### Results for the minimum direct gap and ionisation energy of films with (010) faces

The table lists the minimum direct gap and ionisation energy of 7 films with (010) faces, calculated with LDA in GPAW 26.7.0. The calculations were carried out on structures relaxed with PBE.

```
crystal           crystal structure    film  minimum direct gap (eV)  ionisation energy (eV)
Ge3TeSeS(010)                    Cm   6.0 Å                    1.042                   5.259
SiO2(010)                        Cc  13.2 Å                    1.584                   6.880
Ba3Cd2Sb4(010)                 C2/m   4.9 Å                    0.644                   3.488
ZrHfO4(010)                    Pmmn   7.2 Å                    3.531                   6.313
ZnBe3TeSe2S(010)                 Cm  11.4 Å                    1.659                   6.043
HfO2(010)                    Pca2_1  15.2 Å                    3.494                   7.399
GeSnSb2Te5(010)                  Cm  12.4 Å                    0.540                   4.659
```

The ionisation energy tended to rise with the minimum direct gap. The comparison of Ba3Cd2Sb4(010) with GeSnSb2Te5(010) ran counter to this: a minimum direct gap of 0.644 eV against 0.540 eV came with an ionisation energy of 3.488 eV against 4.659 eV, so the ionisation energy of Ba3Cd2Sb4(010) was lower. Grouping the crystals showed a mean minimum direct gap of 2.870 eV for the 3 that contain oxygen, against 0.971 eV for all others. Among these crystals, the minimum direct gap was largest for ZrHfO4(010), with 3.531 eV, and smallest for GeSnSb2Te5(010), with 0.540 eV.